**Computed Fermi velocities for crystals of space group I4/mmm**

Take 6 crystals of space group I4/mmm. Their Fermi velocities, as listed below, were obtained from PW91 calculations in GPAW. Before these calculations, the crystal structures had been relaxed. The method for that was PBE. The mean atomic mass is not a calculated result. It follows directly from the formula.

```json
[
  {"crystal": "VPt3", "mean atomic mass (u)": 159.0, "mean Fermi velocity (×10⁵ m/s)": 3.03},
  {"crystal": "FePt2", "mean atomic mass (u)": 148.7, "mean Fermi velocity (×10⁵ m/s)": 5.20},
  {"crystal": "In", "mean atomic mass (u)": 114.8, "mean Fermi velocity (×10⁵ m/s)": 14.27},
  {"crystal": "FeCo2", "mean atomic mass (u)": 57.9, "mean Fermi velocity (×10⁵ m/s)": 3.76},
  {"crystal": "VAl3", "mean atomic mass (u)": 33.0, "mean Fermi velocity (×10⁵ m/s)": 2.11},
  {"crystal": "LiAl3", "mean atomic mass (u)": 22.0, "mean Fermi velocity (×10⁵ m/s)": 11.09}
]
```

In has the highest Fermi velocity here, 14.27 ×10⁵ m/s. VAl3 has the lowest, 2.11 ×10⁵ m/s. Sorting by mean atomic mass does not sort the Fermi velocity. The two look unrelated in this set of crystals.